**Calculated band gap and electron affinity of films that contain titanium**

This table gives band gap and electron affinity for 16 films that contain titanium. They were computed in VASP at the PBEsol level.

| crystal | crystal structure | film | band gap (eV) | electron affinity (eV) |
|---|---|---|---|---|
| MgTiO3(0001) | R-3 | 9.2 Å | 3.63 | 2.345 |
| La2MgTiO6(11-20) | R-3 | 5.6 Å | 3.43 | 2.398 |
| Hf3Ti2O10(100) | – | 9 Å, Ti at the surface | 1.54 | 4.347 |
| MgTiIn2N4(11-20) | P-6m2 | 5.3 Å | 0.24 | 4.264 |
| BaTiAg2Se4(001) | I222 | 12.6 Å | 0.72 | 4.346 |
| MgTi2GeO6(0001) | – | 9 Å, Ge at the surface | 2.43 | 3.741 |
| TiO2(001) | P4_2/mnm | 5.9 Å | 2.74 | 4.115 |
| Li2TiO3(010) | C2/c | 4.3 Å | 2.24 | 3.849 |
| Cs2TiBr2Cl4(110) | Imm2 | 12.0 Å | 1.78 | 4.370 |
| Ti3V2O10(001) | – | 7 Å, V at the surface | 0.23 | 4.841 |
| MgTi2O5(001) | Cmcm | 15.0 Å | 2.23 | 3.898 |
| TiSiN2O(010) | Cc | 5.8 Å | 1.97 | 3.296 |
| KLaTiO4(100) | P4/nmm | 7.6 Å | 2.94 | 1.682 |
| TiSnO4(010) | Cmmm | 10.0 Å | 1.59 | 5.591 |
| HfTiSe4(010) | Pc | 12.9 Å | 0.55 | 5.197 |
| TiCu4S4(001) | I-42m | 20.9 Å | 0.94 | 4.686 |

Across the table, the band gap tends to be smaller in crystals whose electron affinity is larger. The tendency does not hold for TiSnO4(010) and MgTiIn2N4(11-20). Although the electron affinity of TiSnO4(010), 5.591 eV, is larger than that of MgTiIn2N4(11-20), 4.264 eV, its band gap of 1.59 eV is larger than the 0.24 eV of MgTiIn2N4(11-20). TiO2(001) compared with TiSiN2O(010) gives a second exception. Its electron affinity is larger (4.115 eV against 3.296 eV), and its band gap is nevertheless larger (2.74 eV against 1.97 eV). The electron affinity is largest for TiSnO4(010) (5.591 eV) and smallest for KLaTiO4(100) (1.682 eV).